### Computed minimum optical phonon frequency, refractive index and minimum direct gap for crystals of space group P2_1/m

The table lists minimum optical phonon frequency, refractive index and minimum direct gap for 6 crystals of space group P2_1/m. We compute all values with PBE in VASP 6.6.1.

```
crystal,min. optical phonon at Γ (cm⁻¹),long-wavelength refractive index,minimum direct gap (eV)
Li4H3ClO3,95,1.52,4.69
Li4H3BrO3,59,1.55,4.56
Li4H3IO3,43,1.61,4.36
ZrHfO4,44,2.29,4.31
LaBO3,50,1.92,4.28
BaTeCNCl,36,1.96,2.71
```

The refractive index spans from 1.52 for Li4H3ClO3 to 2.29 for ZrHfO4. The minimum direct gap and the refractive index tend to move in opposite directions: a larger minimum direct gap usually comes with a lower refractive index. Compare ZrHfO4 with LaBO3: the minimum direct gap of ZrHfO4 is larger (4.31 eV against 4.28 eV), and still its refractive index is higher, at 2.29 against 1.92. The refractive index climbs steadily down the group: Li4H3ClO3 1.52, Li4H3BrO3 1.55, Li4H3IO3 1.61. Only one element differs between neighbours. The minimum direct gap hardly separates Li4H3IO3 (4.36 eV) from ZrHfO4 (4.31 eV). The refractive index does, with 1.61 against 2.29. Calculations of this kind leave open whether every crystal here can be made. Some of them exist only on paper.